For 12 aluminium-doped crystals, we calculated the maximum gap near the Fermi level and change in volume per atom with PBEsol, using VASP, and the results are collected in the table below.

| crystal | crystal structure | defect | max. gap near the Fermi level (eV) | change in volume (%) |
|---|---|---|---|---|
| Si3SnC4 | P3m1 | Al-doped, cell of 32 atoms | 1.131 | −2.27 |
| CdHClO | P6_3mc | Al-doped, cell of 32 atoms | 2.206 | −1.29 |
| Cd2SeS | P3m1 | Al-doped, cell of 36 atoms | 0.353 | −0.49 |
| ZnO | zinc blende | Al-doped, cell of 32 atoms | 0.644 | −0.17 |
| MgZn5O6 | C222 | Al-doped, cell of 24 atoms | 1.018 | −0.13 |
| Mg3ZnO4 | Pmm2 | Al-doped, +0.75% biaxial strain in the (010) plane, cell of 32 atoms | 1.967 | 0.03 |
| MgZnO2 | P3m1 | Al-doped, −1.5% biaxial strain in the (0001) plane, cell of 36 atoms | 1.550 | 0.16 |
| SiC | Imm2 | Al-doped, −3% biaxial strain in the (110) plane, cell of 32 atoms | 0.680 | 0.74 |
| Si2Ge3SnN8 | Imm2 | Al-doped, cell of 28 atoms | 2.157 | 1.12 |
| MgZn2O3 | P2_1/m | Al-doped, cell of 24 atoms | 1.452 | 1.17 |
| RbZnF3 | cubic perovskite | Al-doped, cell of 40 atoms | 3.419 | 1.36 |
| Mg3CdO4 | P4/mmm | Al-doped, −2% biaxial strain in the (001) plane, cell of 32 atoms | 0.800 | 3.34 |

The largest change in volume per atom in the table belongs to Al-doped Mg3CdO4 (3.34 %), and the smallest belongs to Al-doped Si3SnC4 (−2.27 %). Across these crystals, knowing the change in volume per atom says little about the maximum gap near the Fermi level.